## Density and volume per atom for a set of crystals of space group P-6m2

Below are density and volume per atom for 7 crystals of space group P-6m2, as obtained from calculations with PBE in VASP. The mean atomic mass follows directly from the composition and is not a calculation result.

<table>
<tr><th>crystal</th><th>density (g/cm³)</th><th>volume per atom (Å³)</th><th>mean atomic mass (u)</th></tr>
<tr><td>InCuSn2</td><td>7.04</td><td>24.529</td><td>103.95</td></tr>
<tr><td>Na4IN</td><td>2.52</td><td>25.529</td><td>38.81</td></tr>
<tr><td>Y4P2Se3</td><td>4.47</td><td>27.016</td><td>72.72</td></tr>
<tr><td>Co2PBr</td><td>6.56</td><td>14.482</td><td>57.19</td></tr>
<tr><td>AlInFe2Cu2</td><td>7.51</td><td>14.031</td><td>63.43</td></tr>
<tr><td>Sc2TaNbN4</td><td>8.00</td><td>10.893</td><td>52.47</td></tr>
<tr><td>Pt4Si3Sn3</td><td>10.42</td><td>19.454</td><td>122.07</td></tr>
</table>

The data show a tendency for volume per atom to decrease as density increases: entries with a higher density mostly have a smaller volume per atom. Compared with AlInFe2Cu2, Pt4Si3Sn3 has a higher density (10.42 g/cm³ against 7.51 g/cm³) but a larger volume per atom (19.454 Å³ against 14.031 Å³), contrary to the tendency.

Pt4Si3Sn3 has the larger volume per atom, yet it is the denser of the two. The reason is its heavier atoms: the mean atomic mass is 122.07 u for Pt4Si3Sn3 against 63.43 u for AlInFe2Cu2, and density is mean atomic mass divided by volume per atom. Of all entries, Y4P2Se3 shows the largest volume per atom (27.016 Å³) and Sc2TaNbN4 the smallest (10.893 Å³).

Known tendency of PBE: slightly large volumes, hence slightly low densities.